The mean nearest-neighbour distance and surface energy of films with (100) faces that contain oxygen as calculated

The table below lists the mean nearest-neighbour distance and surface energy of 13 films with (100) faces that contain oxygen, as I calculated them with SevenNet-l3i5 in SevenNet 0.13.0.

| crystal | crystal structure | film | mean nearest-neighbour distance (Å) | surface energy (J/m²) |
|---|---|---|---|---|
| Mg5ZnO6(100) | C2/m | 19.2 Å | 2.122 | 0.83 |
| MgSiO3(100) | C2/m | 10.3 Å | 1.784 | 0.93 |
| Ba2SnPbO6(100) | I4/m | 5.9 Å | 2.168 | 0.69 |
| InBiO3(100) | Pnma | 12.2 Å | 2.177 | 0.64 |
| TiIrO4(100) | I-4m2 | 5.8 Å | 1.907 | 0.67 |
| AlGaO3(100) | C2/m | 11.8 Å | 1.861 | 0.65 |
| SiGeO4(100) | Pmn2_1 | 5.6 Å | 1.727 | 0.72 |
| TaNbO5(100) | Pmn2_1 | 9.6 Å | 1.887 | 0.75 |
| ZrTiO4(100) | C2/m | 10.3 Å | 1.985 | 1.04 |
| TiO2(100) | C2/m | 11.8 Å | 1.853 | 0.69 |
| ZrO2(100) | P4_2/mnm | 4.9 Å | 1.990 | 1.00 |
| MgNb2O6(100) | P-42_1m | 9.5 Å | 1.897 | 0.79 |
| HfO2(100) | P4_2/nmc | 3.5 Å | 1.997 | 0.86 |

I see no clear relation between the surface energy and the mean nearest-neighbour distance in this table. Of the crystals listed, InBiO3(100) has the largest mean nearest-neighbour distance (2.177 Å) and SiGeO4(100) the smallest mean nearest-neighbour distance (1.727 Å).